Crystals of space group P3: formation energy and lattice parameter a

This table gives the formation energy and lattice parameter a of 8 crystals of space group P3. The values come from PBE calculations run in the unnamed plane-wave code.

| crystal | formation energy (eV/atom) | a (Å) |
|---|---|---|
| SiGe3O8 | -1.851 | 5.172 |
| K4VSbO6 | -1.693 | 6.170 |
| Ti3Ir3SiGe2 | -0.779 | 6.393 |
| K4TaSbO6 | -1.852 | 6.127 |
| Ta3Nb2VN6 | -1.109 | 5.193 |
| K4NbSbO6 | -1.813 | 6.164 |
| La3Ga2TlPb3 | -0.449 | 8.110 |
| Si3GeO8 | -2.466 | 5.118 |

As a rule, a larger lattice parameter a comes with a higher formation energy. The trend is clear but not strict. K4NbSbO6 and Ta3Nb2VN6 go against this tendency. K4NbSbO6 has the larger lattice parameter a of the two (6.164 Å against 5.193 Å). Yet its formation energy is lower (-1.813 eV/atom against -1.109 eV/atom).